**Log entry: minimum direct gaps of crystals of space group P3_121**

Table of minimum direct gaps for 8 crystals of space group P3_121. The calculations were done in GPAW 26.7.0 with PBE+D3(BJ). Structures come from an earlier relaxation with PBEsol. The column for mean atomic mass is just taken from the formula, no calculation involved.

| crystal | minimum direct gap (eV) | mean atomic mass (u) |
|---|---|---|
| AlSbO4 | 2.8 | 35.46 |
| InAsO4 | 2.6 | 42.29 |
| SiO2 | 6.2 | 20.03 |
| HgTe | 0.6 | 164.09 |
| SnO2 | 1.8 | 50.24 |
| GaAsO4 | 3.4 | 34.77 |
| GeO2 | 3.5 | 34.88 |
| AlPO4 | 5.9 | 20.33 |

Of all crystals in the table, SiO2 has the largest minimum direct gap (6.2 eV) and HgTe the smallest minimum direct gap (0.6 eV). There is a general tendency for a larger minimum direct gap to come with a lower mean atomic mass.

Compare GeO2 with GaAsO4: minimum direct gap is 3.5 eV and 3.4 eV, mean atomic mass is 34.88 u and 34.77 u. So GeO2 has the larger minimum direct gap but the higher mean atomic mass. The minimum direct gap drops steadily down the group: SiO2 6.2 eV, GeO2 3.5 eV, SnO2 1.8 eV.